The table lists 15 films that contain tellurium with their ionisation energy, minimum direct gap, surface energy and mean nearest-neighbour distance. We calculated these values with r2SCAN, using the unnamed plane-wave code.

```
crystal             crystal structure    film  ionisation energy (eV)  minimum direct gap (eV)  surface energy (J/m²)  mean nearest-neighbour distance (Å)
MgTe(001)                   rock salt  11.9 Å                     5.3                      1.6                  0.265                                 2.87
Cd4TeS3(11-20)                   R-3m   7.8 Å                     5.2                      0.6                  0.508                                 2.59
TlAgTe(010)                      Pnma   9.7 Å                     4.7                      1.3                  0.285                                 2.89
Sn2Te5(100)                      C2/m   5.8 Å                     4.8                      1.2                  0.088                                 2.83
Al2CuAgTe4(100)                 I-42m   9.1 Å                     5.2                      1.1                  0.794                                 2.56
Mg2Zn3TeSe4(11-20)                R3m   4.1 Å                     6.1                      3.0                  0.297                                 2.44
Cs2TeCl6(111)                   Fm-3m   6.0 Å                     6.2                      3.3                  0.080                                 2.79
MgCdTe2(11-20)                   P3m1   6.9 Å                     5.9                      2.6                  0.315                                 2.76
Zn2Cd3Te3S2(11-20)                R3m   4.3 Å                     5.9                      2.6                  0.188                                 2.50
Zn4CdTeSe4(11-20)                 R3m   8.2 Å                     5.7                      2.1                  0.270                                 2.45
MgHgTe2(110)                    I-42d  13.7 Å                     5.6                      1.7                  0.258                                 2.77
Zn4BeTe2Se3(100)                 Imm2   8.1 Å                     5.6                      2.2                  0.338                                 2.40
HgZnTe2(11-20)                    R3m  11.1 Å                     5.2                      1.2                  0.195                                 2.67
In2CuAgTe2Se2(100)                 C2  15.2 Å                     5.1                      1.0                  0.567                                 2.55
ZnHg2TeS2(100)                   Imm2   8.6 Å                     5.8                      1.5                  0.223                                 2.41
```

The minimum direct gap spans from 0.6 eV for Cd4TeS3(11-20) to 3.3 eV for Cs2TeCl6(111). We observe a positive trend between the ionisation energy and the minimum direct gap. Exceptions may occur. Cd4TeS3(11-20) and TlAgTe(010) run against this trend. Cd4TeS3(11-20) has the higher ionisation energy (5.2 eV against 4.7 eV). Yet its minimum direct gap is smaller (0.6 eV against 1.3 eV). The trend likewise fails for ZnHg2TeS2(100) and Zn4BeTe2Se3(100). With 5.8 eV against 5.6 eV, ZnHg2TeS2(100) has the higher ionisation energy. The minimum direct gap of ZnHg2TeS2(100) (1.5 eV) is still smaller than that of Zn4BeTe2Se3(100) (2.2 eV).